### A table of point defects in crystals that contain aluminium with their maximum gap near the Fermi level and outward shift of the neighbours

Let us work through a set of 11 point defects in crystals that contain aluminium. Their maximum gap near the Fermi level and outward shift of the neighbours were calculated with the unnamed code at the PBEsol level and are listed below.

```json
[
  {"crystal": "LiAl5O8", "crystal structure": "Pmna", "defect": "Al vacancy (site 3 of 3), cell of 27 atoms", "max. gap near the Fermi level (eV)": 4.4, "mean outward shift of neighbours (Å)": 0.17},
  {"crystal": "Al4Ga3AsP6", "crystal structure": "R3m", "defect": "Ga-on-Al antisite (site 3 of 4), cell of 56 atoms", "max. gap near the Fermi level (eV)": 1.0, "mean outward shift of neighbours (Å)": 0.00},
  {"crystal": "Al3Sb2P", "crystal structure": "Imm2", "defect": "P-on-Sb antisite, cell of 30 atoms", "max. gap near the Fermi level (eV)": 0.9, "mean outward shift of neighbours (Å)": -0.21},
  {"crystal": "LiAlO2", "crystal structure": "P4_12_12", "defect": "Li vacancy, cell of 31 atoms", "max. gap near the Fermi level (eV)": 4.6, "mean outward shift of neighbours (Å)": 0.13},
  {"crystal": "Sc2Al2InN5", "crystal structure": "R3m", "defect": "Al-on-In antisite, cell of 40 atoms", "max. gap near the Fermi level (eV)": 0.8, "mean outward shift of neighbours (Å)": -0.13},
  {"crystal": "Mg3Al2N4", "crystal structure": "C2/c", "defect": "Al vacancy, cell of 35 atoms", "max. gap near the Fermi level (eV)": 2.6, "mean outward shift of neighbours (Å)": 0.16},
  {"crystal": "TaVAl2O8", "crystal structure": "Cm", "defect": "O vacancy (site 5 of 8), cell of 35 atoms", "max. gap near the Fermi level (eV)": 2.2, "mean outward shift of neighbours (Å)": 0.37},
  {"crystal": "NbAlO4", "crystal structure": "Pnc2", "defect": "Nb-on-Al antisite, cell of 48 atoms", "max. gap near the Fermi level (eV)": 2.8, "mean outward shift of neighbours (Å)": 0.09},
  {"crystal": "TaAlO4", "crystal structure": "P2/c", "defect": "Ta-on-Al antisite, cell of 24 atoms", "max. gap near the Fermi level (eV)": 3.2, "mean outward shift of neighbours (Å)": 0.08},
  {"crystal": "ScAlN2", "crystal structure": "C2/m", "defect": "Al-on-Sc antisite (site 1 of 2), cell of 24 atoms", "max. gap near the Fermi level (eV)": 1.0, "mean outward shift of neighbours (Å)": -0.07},
  {"crystal": "AlGa2N3", "crystal structure": "P6_3mc", "defect": "N vacancy (next to 4 Ga), cell of 47 atoms", "max. gap near the Fermi level (eV)": 1.8, "mean outward shift of neighbours (Å)": -0.07}
]
```

In most rows, the maximum gap near the Fermi level is larger when the outward shift of the neighbours is larger. This is a tendency rather than a strict rule. A departure from this is found for the O vacancy in TaVAl2O8 and the Li vacancy in LiAlO2. Although the outward shift of the neighbours of the O vacancy in TaVAl2O8 is larger (0.37 Å versus 0.13 Å), its maximum gap near the Fermi level is smaller (2.2 eV versus 4.6 eV). Here is one more exception to the tendency. Compare the Al vacancy in Mg3Al2N4 (outward shift of the neighbours: 0.16 Å, maximum gap near the Fermi level: 2.6 eV) with the Ta-on-Al antisite in TaAlO4 (outward shift of the neighbours: 0.08 Å, maximum gap near the Fermi level: 3.2 eV). Of the two, the Al vacancy in Mg3Al2N4 has the larger outward shift of the neighbours, but its maximum gap near the Fermi level is smaller. The outward shift of the neighbours ranges from −0.21 Å for the P-on-Sb antisite in Al3Sb2P up to 0.37 Å for the O vacancy in TaVAl2O8.